Crystals that contain tin compared by density and density of states near the Fermi level

None of the values in this table are measured. The density and density of states near the Fermi level of these 10 crystals that contain tin come from rev-vdW-DF2 calculations carried out in VASP. One column is not a result of the calculations at all: the mean atomic mass is given by the formula.

```
crystal     structure  mean atomic mass (u)  density (g/cm³)  DOS within 0.2 eV of the Fermi level (states/eV per atom)
HfSnTe2Se2         Pm                 118.4             6.75                                                       0.28
Cu2ZnSnSe4       P4mm                  78.4             5.56                                                       0.49
NbSnTe4          C2/m                 120.3             6.71                                                       0.42
WSnS4            P3m1                  71.8             5.81                                                       0.23
Cu2GeSnO6        Pmm2                  41.4             5.60                                                       0.47
MoSn2Te6          R-3                 122.1             6.80                                                       0.63
Cd4SnTe4Se        R3m                 115.8             6.91                                                       0.23
ReSnTe4          P2/m                 135.9             8.02                                                       0.49
Si2SnC            R3m                  46.7             4.55                                                       0.29
SiSn4C3          P3m1                  67.4             6.21                                                       0.32
```

You will see that mean atomic mass and density tend to rise together: where the mean atomic mass is higher, the density is mostly higher as well. Cu2ZnSnSe4 and SiSn4C3 run against this: Cu2ZnSnSe4 has the higher mean atomic mass (78.4 u against 67.4 u), yet its density is lower (5.56 g/cm³ against 6.21 g/cm³). The comparison of Cu2ZnSnSe4 and SiSn4C3 shows that mass alone does not set the density. Cu2ZnSnSe4 has the heavier atoms, yet its volume per atom of 23.4 Å³ exceeds the 18.0 Å³ of SiSn4C3 by enough to make Cu2ZnSnSe4 the less dense crystal. Among the crystals that contain tellurium, of which there are 5, the density averages 7.04 g/cm³. The rest of the table averages 5.55 g/cm³. Of all the crystals listed, ReSnTe4 has the highest density (8.02 g/cm³) and Si2SnC the lowest (4.55 g/cm³).